The table below lists the volume per atom and density of 12 crystals that contain bismuth, as calculated with PET-OMat-S in UPET 0.3.1. The mean atomic mass is not a calculated result. It follows directly from the chemical formula.

```
crystal	structure	mean atomic mass (u)	volume per atom (Å³)	density (g/cm³)
PtBi2	P31m	204	27.35	12.41
CuPbBi2	P4/mmm	172	26.86	10.64
Fe6SnBi	P-6m2	83	14.71	9.35
AlRuBi2O6	Fm-3m	64	11.69	9.12
BiSbO4	P-4m2	66	13.11	8.33
Ni4BiAs3P4	P1	66	15.73	6.97
BiSbTe2S	R3m	124	30.20	6.80
Ca2TaBiO6	I4/m	57	14.44	6.51
Ga2In2BiSbAs2	Pm	106	30.66	5.75
Ca3Zn6Bi2As3P	P31m	79	23.28	5.64
Sr2Ca2InBi	Pmm2	97	37.78	4.24
Sr3Ca5In2Bi2	Fmm2	93	36.87	4.17
```

The two properties tend to move together: where the volume per atom is larger, the mean atomic mass is usually higher too. A counterexample appears with Sr2Ca2InBi and PtBi2: with 37.78 Å³ against 27.35 Å³, Sr2Ca2InBi has the larger volume per atom, and still its mean atomic mass is lower, at 97 u compared with 204 u. Of the crystals in the table, Sr2Ca2InBi has the largest volume per atom, at 37.78 Å³, and AlRuBi2O6 the smallest volume per atom, at 11.69 Å³.